The table lists distance to the site's neighbours, change in volume per atom and density of states near the Fermi level for 8 point defects in crystals that contain scandium. We compute every value with PBEsol, running VASP 6.6.1.

```
crystal      crystal structure                      defect  mean distance to neighbours (Å)  change in volume (%)  DOS within 0.4 eV of the Fermi level (states/eV per atom)
ScNi3               Cu3Au type                    16.7% Co                             2.58                   0.0                                                        1.0
Mg2Sc                 P6_3/mmc                      25% Al                             3.06                  −5.1                                                        1.0
ScRu                 CsCl type  Ta-doped, cell of 32 atoms                             2.68                  −0.2                                                        0.8
Sc3Ta3Al2N2               Amm2  In-doped, cell of 30 atoms                             2.99                   0.9                                                        0.5
ScAuSi                   P-6m2  Ag-doped, cell of 24 atoms                             2.49                   0.1                                                        0.4
ThSc3As4                 Pm-3m                    6.25% Sn                             2.92                   1.1                                                        0.3
ScTaB4                    Pmmm                     12.5% P                             1.94                   6.3                                                        0.3
ScTaC2                    Pmmn                     12.5% B                             2.30                   1.3                                                        0.2
```

When the density of states near the Fermi level goes up, the change in volume per atom mostly goes down. Take ScNi3 with 16.7% Co and Ta-doped ScRu. The density of states near the Fermi level of ScNi3 with 16.7% Co is higher, 1.0 states/eV per atom against 0.8 states/eV per atom, but its change in volume per atom, 0.0 %, is larger than that of Ta-doped ScRu, −0.2 %. The change in volume per atom runs from −5.1 % for Mg2Sc with 25% Al up to 6.3 % for ScTaB4 with 12.5% P. The 3 crystals that contain tantalum have a mean change in volume per atom of 2.8 %, and the others have one of −0.8 %.